The following table holds the elastic constant C44, shear modulus, bulk modulus and density of 13 crystals of space group P-3m1. Each value was obtained from a SevenNet-l3i5 calculation in SevenNet.

```
crystal,C44 (GPa),shear modulus (GPa),bulk modulus (GPa),density (g/cm³)
KTlBr2,8.4,6.35,15.4,4.32
KTlCl2,8.3,7.22,16.2,3.83
CdSn2S3,20.6,16.38,61.6,5.24
CdGe2Te3,16.1,18.78,45.9,6.42
ScGaCu2O4,24.9,47.20,145.3,5.21
AlGaAg2O4,15.9,48.34,145.5,6.54
Ba2SrNb3O9,91.1,74.53,168.4,6.15
Ba3HfSn2O9,93.3,92.21,147.1,7.31
BaSr2Hf3O9,107.7,95.23,161.5,7.62
Co2Ir,109.0,111.80,269.1,13.86
Zr5TiN6,149.1,123.34,246.5,6.87
HfTi2N3,152.8,130.98,267.3,8.46
TaNbC2,102.4,131.59,268.6,10.32
```

The density is highest for Co2Ir (13.86 g/cm³). It is lowest for KTlCl2 (3.83 g/cm³). The density and the shear modulus mostly rise together in this table. BaSr2Hf3O9 and Zr5TiN6 form an exception. The density of BaSr2Hf3O9 (7.62 g/cm³) is higher than that of Zr5TiN6 (6.87 g/cm³). Even so, the shear modulus of BaSr2Hf3O9 (95.23 GPa) is lower than that of Zr5TiN6 (123.34 GPa). The tendency also fails for Co2Ir and HfTi2N3. The density is higher for Co2Ir (13.86 g/cm³) than for HfTi2N3 (8.46 g/cm³). The shear modulus, by contrast, is lower for Co2Ir (111.80 GPa) than for HfTi2N3 (130.98 GPa).